# Point defects in crystals that contain silicon: maximum shift of a host atom and outward shift of the neighbours

What follows is a table of maximum shift of a host atom and outward shift of the neighbours for 6 point defects in crystals that contain silicon, computed with PET-OMat-S in UPET 0.3.1.

```json
[
  {"crystal": "Si4Ge3Sn", "crystal structure": "Cm", "defect": "Si vacancy (next to 3 Si and 1 Sn), cell of 31 atoms", "max. shift of a host atom (Å)": 1.91, "mean outward shift of neighbours (Å)": -0.434},
  {"crystal": "SiSnC2", "crystal structure": "P3m1", "defect": "Si vacancy (site 1 of 3), cell of 35 atoms", "max. shift of a host atom (Å)": 0.45, "mean outward shift of neighbours (Å)": 0.317},
  {"crystal": "Si2PbC3", "crystal structure": "P6_3mc", "defect": "C-on-Si antisite (site 2 of 2), cell of 36 atoms", "max. shift of a host atom (Å)": 0.31, "mean outward shift of neighbours (Å)": -0.225},
  {"crystal": "MoSi2C3", "crystal structure": "P3m1", "defect": "Si vacancy (site 4 of 4), cell of 47 atoms", "max. shift of a host atom (Å)": 0.22, "mean outward shift of neighbours (Å)": 0.195},
  {"crystal": "SiGe2Sn3N8", "crystal structure": "Imm2", "defect": "Sn-on-Ge antisite, cell of 28 atoms", "max. shift of a host atom (Å)": 0.13, "mean outward shift of neighbours (Å)": 0.093},
  {"crystal": "VInSi2O8", "crystal structure": "I-4m2", "defect": "V-on-Si antisite (site 1 of 2), cell of 36 atoms", "max. shift of a host atom (Å)": 0.09, "mean outward shift of neighbours (Å)": 0.069}
]
```

Comparing maximum shift of a host atom with outward shift of the neighbours across the table, I don't see a clear pattern. If you take the 3 crystals that contain tin, their maximum shift of a host atom averages 0.83 Å, while the rest come to 0.21 Å.